Reading a table of films with (11-20) faces: ionisation energy, electron affinity and band gap

The table below lists the ionisation energy, electron affinity and band gap of 8 films with (11-20) faces, all calculated with r2SCAN in GPAW.

| crystal | crystal structure | film | ionisation energy (eV) | electron affinity (eV) | band gap (eV) |
|---|---|---|---|---|---|
| MgTe(11-20) | wurtzite | 13.7 Å | 6.167 | 2.859 | 3.3 |
| Ge(11-20) | P6_3/mmc | 4.0 Å, H-capped | 5.574 | 2.504 | 3.1 |
| BaNa2S2(11-20) | P-3m1 | 13.6 Å | 4.544 | 1.536 | 3.0 |
| Zn2BeS3(11-20) | P3m1 | 5.5 Å | 6.453 | 3.567 | 2.9 |
| Si3Sn(11-20) | P3m1 | 6.0 Å, H-capped | 5.254 | 2.940 | 2.3 |
| GaAlAs2(11-20) | P3m1 | 12.0 Å | 5.481 | 3.935 | 1.5 |
| AlSb(11-20) | wurtzite | 13.0 Å | 5.164 | 3.804 | 1.4 |
| CaAgAs(11-20) | P6_3/mmc | 8.8 Å | 4.037 | 3.549 | 0.5 |

As a general tendency, where the electron affinity is larger, the band gap is smaller. Compare MgTe(11-20) with BaNa2S2(11-20). The electron affinity of MgTe(11-20) is larger (2.859 eV against 1.536 eV), while its band gap is larger (3.3 eV against 3.0 eV). Likewise, GaAlAs2(11-20) has a larger electron affinity than CaAgAs(11-20) (3.935 eV and 3.549 eV respectively), while its band gap is larger (1.5 eV and 0.5 eV). A near match in electron affinity between Zn2BeS3(11-20) and CaAgAs(11-20) (3.567 eV against 3.549 eV) does not carry over to the band gap, which is 2.9 eV for Zn2BeS3(11-20) and 0.5 eV for CaAgAs(11-20). No crystal in the table exceeds the electron affinity of GaAlAs2(11-20), which is 3.935 eV, and none falls below that of BaNa2S2(11-20), which is 1.536 eV.